# Calculated density, effective electron mass and formation energy of crystals of four elements

This entry covers 11 crystals of four elements. Their density, effective electron mass and formation energy were calculated with rev-vdW-DF2, using CP2K.

```
crystal	structure	density (g/cm³)	electron mass (mₑ)	formation energy (eV/atom)
Zn3TeSeS	Imm2	4.997	0.1	-0.618
CsRbCd2Br6	Fm-3m	4.504	0.1	-1.484
ZnCdAs2S6	C2	3.885	0.2	-0.328
Li2Ga2Se3S	C2	3.835	0.3	-0.963
MgPb2SeS2	P-3m1	6.438	0.3	-0.871
SrCaBrN	P2/m	4.032	0.3	-1.589
HfPtSe2S2	P2/m	7.489	0.4	-0.975
Zr4Hf3SnS16	C2/m	4.789	0.5	-1.611
HgAsI2N	Amm2	5.480	0.8	0.161
Ca2CdC3N6	C2/m	3.042	0.9	-0.665
Cs2Pd2PtSe4	Fmmm	6.260	1.1	-0.701
```

The formation energy ranges from -1.611 eV/atom for Zr4Hf3SnS16 to 0.161 eV/atom for HgAsI2N. Knowing the effective electron mass of a crystal in this table says little about its formation energy.